Using HSE06@PBE as implemented in GPAW 26.7.0, we computed the electron affinity, ionisation energy and band gap of 7 films with (110) faces that contain carbon, and the table shows them side by side. The atomic positions and cell shapes were taken from PBE relaxations done beforehand.

| crystal | crystal structure | film | electron affinity (eV) | ionisation energy (eV) | band gap (eV) |
|---|---|---|---|---|---|
| NaC(110) | I4_1/acd | 7.2 Å | 1.30 | 5.861 | 4.6 |
| SnC(110) | zinc blende | 3.6 Å, H-capped | 1.76 | 5.523 | 3.8 |
| GeSiC2(110) | I-42d | 7.9 Å, H-capped | 2.23 | 5.420 | 3.2 |
| HfC(110) | zinc blende | 7.1 Å | 2.70 | 3.731 | 1.0 |
| SiC(110) | zinc blende | 13.9 Å, H-capped | 3.05 | 5.659 | 2.6 |
| Si3GeC2(110) | C222_1 | 9.1 Å | 3.92 | 4.930 | 1.0 |
| SiSnC2(110) | I-42d | 10.1 Å | 4.39 | 5.607 | 1.2 |

In most rows, electron affinity and band gap pull in opposite directions: a larger electron affinity usually comes with a smaller band gap. One pair that goes against it is SiSnC2(110) and HfC(110). Although SiSnC2(110) has the larger electron affinity, 4.39 eV compared with 2.70 eV, its band gap of 1.2 eV is larger than the 1.0 eV of HfC(110).